Distance to the site's neighbours and maximum gap near the Fermi level of point defects in crystals that contain titanium

Here we look at 7 point defects in crystals that contain titanium. Their distance to the site's neighbours and maximum gap near the Fermi level were calculated with GFN1-xTB, using tblite, and are given in the table.

| crystal | crystal structure | defect | mean distance to neighbours (Å) | max. gap near the Fermi level (eV) |
|---|---|---|---|---|
| TiO2 | P4_2/mnm | Al-doped, +1.2% biaxial strain in the (001) plane, cell of 24 atoms | 1.9502 | 1.6 |
| TiSi5C6 | P3m1 | Sb-doped, cell of 48 atoms | 2.1018 | 0.7 |
| TiSi4C5 | R3m | Sb-doped, cell of 40 atoms | 2.1131 | 0.9 |
| TiSi3C4 | P-4m2 | Hf-doped, cell of 32 atoms | 2.1898 | 0.6 |
| TiS2 | Fd-3m | Hf-doped, cell of 48 atoms | 2.4905 | 0.3 |
| Ti4TeSe3S4 | – | Cl-doped, sheet, cell of 36 atoms | 2.6367 | 0.2 |
| TiSeS | – | Bi-doped, sheet, cell of 36 atoms | 3.0581 | 0.5 |

The largest maximum gap near the Fermi level we found belongs to Al-doped TiO2, at 1.6 eV. The smallest belongs to Cl-doped Ti4TeSe3S4, at 0.2 eV. When we compare the maximum gap near the Fermi level with the distance to the site's neighbours, we see that a larger maximum gap near the Fermi level usually comes with a smaller distance to the site's neighbours. One case that goes against this is Sb-doped TiSi4C5 compared with Sb-doped TiSi5C6. With a maximum gap near the Fermi level of 0.9 eV against 0.7 eV, Sb-doped TiSi4C5 has the larger maximum gap near the Fermi level, but its distance to the site's neighbours of 2.1131 Å is larger than the 2.1018 Å of Sb-doped TiSi5C6.